For 11 crystals that contain oxygen, the table reports the mean nearest-neighbour distance and density. These are calculated values: UPET 0.3.1 was used with PET-OMAD-S throughout. The mean atomic mass needs no calculation. It is given by the formula of each crystal.

| crystal | structure | mean nearest-neighbour distance (Å) | density (g/cm³) | mean atomic mass (u) |
|---|---|---|---|---|
| Hf3TiO8 | Amm2 | 1.9897 | 9.29 | 59 |
| Zr4In2BO | P-3m1 | 2.4998 | 7.15 | 78 |
| Sr3CdO4 | Pm-3m | 2.5109 | 5.76 | 55 |
| Y3NbO7 | Cmcm | 2.0785 | 5.56 | 43 |
| Na8PtIrO8 | P4/m | 2.0886 | 4.90 | 39 |
| HfTiO4 | P2_1/m | 1.8775 | 4.38 | 48 |
| TiSi3O8 | P2/m | 1.7974 | 4.26 | 22 |
| Mg5ZnO6 | P31m | 1.9746 | 3.29 | 24 |
| Li8SiGeO8 | Amm2 | 1.8062 | 2.84 | 16 |
| Li3ClO | Pm-3m | 2.0772 | 2.13 | 14 |
| SiO2 | Ima2 | 1.6163 | 1.83 | 20 |

The mean nearest-neighbour distance ranges from 1.6163 Å for SiO2 to 2.5109 Å for Sr3CdO4. Crystals with a higher density mostly have a larger mean nearest-neighbour distance as well, though not in every case. Compare Hf3TiO8 with Na8PtIrO8. Although Hf3TiO8 has the higher density (9.29 g/cm³, against 4.90 g/cm³ for Na8PtIrO8), its mean nearest-neighbour distance of 1.9897 Å is smaller than the 2.0886 Å of Na8PtIrO8.